## Computed outward shift of the neighbours and maximum shift of a host atom of nitrogen vacancies

We calculated outward shift of the neighbours and maximum shift of a host atom for 9 nitrogen vacancies with PET-OMat-S in UPET, and the results are collected in the table below.

| crystal | crystal structure | defect | mean outward shift of neighbours (Å) | max. shift of a host atom (Å) |
|---|---|---|---|---|
| AlN | wurtzite | N vacancy, −1.5% biaxial strain in the (0001) plane, cell of 35 atoms | -0.02 | 0.031 |
| Sc2AlInN4 | Pmm2 | N vacancy (site 2 of 4), −1.6% biaxial strain in the (001) plane, cell of 31 atoms | -0.03 | 0.450 |
| TaNbN2 | P-3m1 | N vacancy (next to 6 Nb), +1.2% biaxial strain in the (0001) plane, cell of 31 atoms | -0.02 | 0.031 |
| MgGeN2 | Pna2_1 | N vacancy (site 1 of 2), cell of 31 atoms | 0.01 | 0.106 |
| AlGa5N6 | Cm | N vacancy (site 2 of 6), cell of 35 atoms | -0.03 | 0.056 |
| Al2GaIn3N6 | P3m1 | N vacancy (next to 1 Al and 3 In), cell of 35 atoms | 0.00 | 0.466 |
| HfSi2N4 | Pm | N vacancy (site 8 of 8), cell of 27 atoms | 0.03 | 0.080 |
| Ge2SiN4 | R3m | N vacancy (site 3 of 4), cell of 27 atoms | -0.02 | 0.171 |
| Ca2BrN | R-3m | N vacancy, cell of 27 atoms | 0.13 | 0.135 |

Knowing the maximum shift of a host atom of a crystal here tells you little about its outward shift of the neighbours. For maximum shift of a host atom, the mean is 0.251 Å across the 4 crystals that contain aluminium and 0.105 Å across the others.